# Effective hole mass and band gap of crystals that contain selenium

This table gives 8 crystals that contain selenium with their effective hole mass and band gap, calculated in VASP with PBEsol+U. Geometries come from an earlier relaxation with r2SCAN. Mean atomic mass is not a calculated result. It follows from the formula.

| crystal | mean atomic mass (u) | hole mass (mₑ) | band gap (eV) |
|---|---|---|---|
| Mg2SeS (R3m) | 39.91 | 0.631 | 2.643 |
| MgZnSeS (P3m1) | 50.18 | 0.451 | 2.079 |
| Zn2BeSe2S (P3m1) | 54.96 | 0.332 | 2.052 |
| Zn2SeS (R3m) | 60.45 | 0.353 | 1.770 |
| Mg2Cd4Se3S3 (P3m1) | 69.28 | 0.385 | 1.003 |
| Mn2Cd4Se3S3 (P3m1) | 74.38 | 0.328 | 0.524 |
| Zn2Cd4Se3S3 (P3m1) | 76.12 | 0.292 | 0.706 |
| Cd2SeS (R3m) | 83.96 | 0.200 | 0.586 |

The effective hole mass of Mg2SeS, 0.631 mₑ, is the largest in the table. That of Cd2SeS, 0.200 mₑ, is the smallest. Effective hole mass tends to be smaller where mean atomic mass is higher. Mg2Cd4Se3S3 and Zn2BeSe2S go against this: Mg2Cd4Se3S3 has the higher mean atomic mass (69.28 u against 54.96 u) but the larger effective hole mass (0.385 mₑ against 0.332 mₑ).